Calculated values of defect formation energy and gap between filled and empty levels for 8 tungsten vacancies follow. Method: PBE. Program: Quantum ESPRESSO.

```
crystal    crystal structure                                     defect  defect formation energy (eV)  gap between filled and empty levels (eV)
WO3                  P-42_1m                W vacancy, cell of 31 atoms                        12.352                                       0.5
MgZnW2O8                  P2  W vacancy (site 2 of 2), cell of 23 atoms                        12.802                                       0.4
Li2TiWO6                  R3                W vacancy, cell of 39 atoms                        12.331                                       0.4
WS3                   P4/ncc                W vacancy, cell of 31 atoms                         3.257                                       0.3
WSeS                       –         W vacancy, sheet, cell of 35 atoms                         5.671                                       0.2
Li2NiW2O8                P-1                W vacancy, cell of 25 atoms                        13.187                                       0.1
W2MoSi6                 C222                W vacancy, cell of 35 atoms                         2.181                                       0.0
WMoO6                   P4cc                W vacancy, cell of 31 atoms                        17.693                                       0.0
```

Knowing the defect formation energy says little here about the gap between filled and empty levels.

Each defect is neutral, and its energy is for exchange of atoms with the pure elements.